The table below lists the distance to the site's neighbours, gap between filled and empty levels, change in volume per atom and maximum atomic spin moment of 10 phosphorus-doped crystals that contain oxygen. I calculate all values with PBEsol in VASP.

| crystal | crystal structure | defect | mean distance to neighbours (Å) | gap between filled and empty levels (eV) | change in volume (%) | max. spin moment of an atom (μB) |
|---|---|---|---|---|---|---|
| Zn2Sn3O8 | P6_3mc | P-doped, cell of 26 atoms | 2.521 | 0.0 | 2.56 | 0.255 |
| NbSi2BiO8 | I-4m2 | P-doped, cell of 36 atoms | 2.139 | 0.1 | 3.71 | 0.272 |
| CsAgO | I4/mmm | P-doped, cell of 36 atoms | 2.276 | 0.5 | 3.77 | 0.270 |
| ScZnGaO4 | R3m | P-doped, cell of 28 atoms | 2.455 | 0.0 | 4.50 | 0.317 |
| AlGaO3 | R32 | P-doped, cell of 40 atoms | 2.227 | 0.6 | 4.59 | 0.322 |
| ScAl2GaO6 | Imm2 | P-doped, cell of 40 atoms | 2.311 | 0.4 | 4.83 | 0.267 |
| SrTiO3 | P4/mmm | P-doped, +1% biaxial strain in the (001) plane, cell of 30 atoms | 2.330 | 0.2 | 4.84 | 0.303 |
| Al2O3 | R3m | P-doped, cell of 35 atoms | 2.296 | 0.2 | 5.89 | 0.291 |
| Li3TaO4 | C2/c | P-doped, cell of 32 atoms | 2.392 | 0.1 | 8.02 | 0.317 |
| Si3GeO8 | Cmmm | P-doped, cell of 24 atoms | 2.126 | 0.7 | 8.42 | 0.397 |

On the whole, the distance to the site's neighbours falls as the gap between filled and empty levels rises: where the gap between filled and empty levels is larger, the distance to the site's neighbours tends to be smaller. P-doped ScAl2GaO6 and P-doped NbSi2BiO8 go against this: P-doped ScAl2GaO6 has the larger gap between filled and empty levels (0.4 eV against 0.1 eV), yet its distance to the site's neighbours is larger, 2.311 Å against 2.139 Å.